We calculated the density and mean nearest-neighbour distance of 9 crystals of space group Pmm2 with PET-MAD-S 1.6, using UPET. The results are collected in the table. We did not compute the mean atomic mass. It was obtained from the chemical formula.

```
crystal    mean atomic mass (u)  density (g/cm³)  mean nearest-neighbour distance (Å)
Pb11Bi                    207.3           10.956                               3.4846
AlInBiAs                  106.4            5.885                               2.6148
Cu3SbS4                    55.1            4.659                               2.2930
WMoN2                      77.0           12.656                               2.1659
AlGaBiN                    79.9            6.849                               2.1599
Ba2NbBiO6                  67.3            6.374                               2.1281
Sc3GaN4                    32.6            4.234                               2.0591
Si3SnC4                    31.4            4.474                               1.9204
BNO2                       14.2            2.531                               1.4306
```

- On the whole, the mean nearest-neighbour distance tended to be larger where the mean atomic mass was higher.
- An exception to this was found in AlGaBiN compared with Cu3SbS4: 79.9 u against 55.1 u for the mean atomic mass, which is higher for AlGaBiN, but 2.1599 Å against 2.2930 Å for the mean nearest-neighbour distance, which is smaller for AlGaBiN.
- The mean nearest-neighbour distance was largest for Pb11Bi (3.4846 Å) and smallest for BNO2 (1.4306 Å).